# Computed values for crystals that contain selenium: band gaps

The following data cover 10 crystals that contain selenium. Their band gaps were calculated with MS-PBEl, using VASP. The geometries were taken from an earlier relaxation with r2SCAN. The mean atomic mass is not a calculated result but follows from the formula.

```
crystal        structure  band gap (eV)  mean atomic mass (u)
Ga2TeSeS              Cc          2.183                 75.62
ZnWSe4              Pnc2          0.000                 94.18
CaCu2SnSe3S           Cm          0.634                 69.36
ZnCdW2Se8             P2          0.000                 98.10
ZnCu2SnSe3S           Cm          0.000                 72.52
Al3GaTe2Se2S2         P1          2.190                 62.79
AlGaTeSeS             Cc          2.257                 67.07
Ag2HgGeTe3Se        Aem2          0.000                118.84
Al2TeSeS              Cc          2.985                 58.52
AlGa3Te2Se2S2         P1          2.163                 71.34
```

Averaged over the 4 crystals that contain aluminium, the band gap is 2.399 eV. For the others the mean is 0.469 eV. Where the band gap is larger, the mean atomic mass is generally lower. The tendency does not hold for Ga2TeSeS and CaCu2SnSe3S. Here the crystal with the larger band gap, Ga2TeSeS (2.183 eV against 0.634 eV), has the higher mean atomic mass (75.62 u against 69.36 u).